Fermi velocity and density of states near the Fermi level across a set of crystals that contain sulfur

In this section we turn to 10 crystals that contain sulfur, whose Fermi velocity and density of states near the Fermi level were calculated with LDA using GPAW 26.7.0 and are set out in the table below. The crystal structures used here had been relaxed beforehand with rev-vdW-DF2. The mean atomic mass is listed alongside the calculated values, although it follows simply from the composition given by the formula.

```
crystal  structure  mean atomic mass (u)  mean Fermi velocity (×10⁵ m/s)  DOS within 0.2 eV of the Fermi level (states/eV per atom)
HgSnTeS       Amm2                119.74                            7.04                                                      0.283
PdPtTeS        R3m                115.29                            5.55                                                      0.560
NiPtTeS        R3m                103.36                            4.61                                                      0.681
CuBiS2        P3m1                 84.16                            3.77                                                      0.516
WSeS          P3m1                 98.29                            3.74                                                      0.374
TiSeS         P3m1                 52.97                            3.55                                                      0.245
FeS         P4/nmm                 43.95                            3.17                                                      0.542
Ni2SeS        P4mm                 57.10                            3.16                                                      1.173
NbS2           R3m                 52.34                            2.33                                                      0.927
CoSO          P3m1                 35.66                            1.94                                                      0.982
```

Among these crystals the Fermi velocity is highest for HgSnTeS, at 7.04 ×10⁵ m/s, and lowest for CoSO, at 1.94 ×10⁵ m/s. The mean atomic mass broadly follows the Fermi velocity, so that crystals whose Fermi velocity is higher tend to have a mean atomic mass that is higher too.

The tendency does not hold everywhere. Compared with WSeS, CuBiS2 has the higher Fermi velocity (3.77 ×10⁵ m/s against 3.74 ×10⁵ m/s) but a mean atomic mass that is lower, 84.16 u against 98.29 u. The 3 crystals that contain tellurium have a mean Fermi velocity of 5.73 ×10⁵ m/s, whereas the others average 3.09 ×10⁵ m/s.